This table gives 10 crystals of three elements with their minimum direct gap and effective electron mass, calculated in GPAW 26.7.0 with PBE. All structures had been relaxed with rev-vdW-DF2 before these calculations.

```
crystal,minimum direct gap (eV),electron mass (mₑ)
CdPbCl4 (P2/m),3.62,0.720
Na2ICl (Amm2),3.33,0.356
CdPbBr4 (P2/m),3.01,0.679
CdGe2Br6 (P-3m1),2.27,0.350
CdPbO2 (P4/nmm),1.66,0.498
Ge2BrN (Pmn2_1),1.03,0.301
Ge2NCl (Pmn2_1),0.98,0.439
Ge2IN (Pmn2_1),0.96,0.549
Sc4PbTe7 (P-3m1),0.89,0.751
Ge2NF (Pmn2_1),0.80,0.271
```

Between minimum direct gap and effective electron mass the table shows no evident link.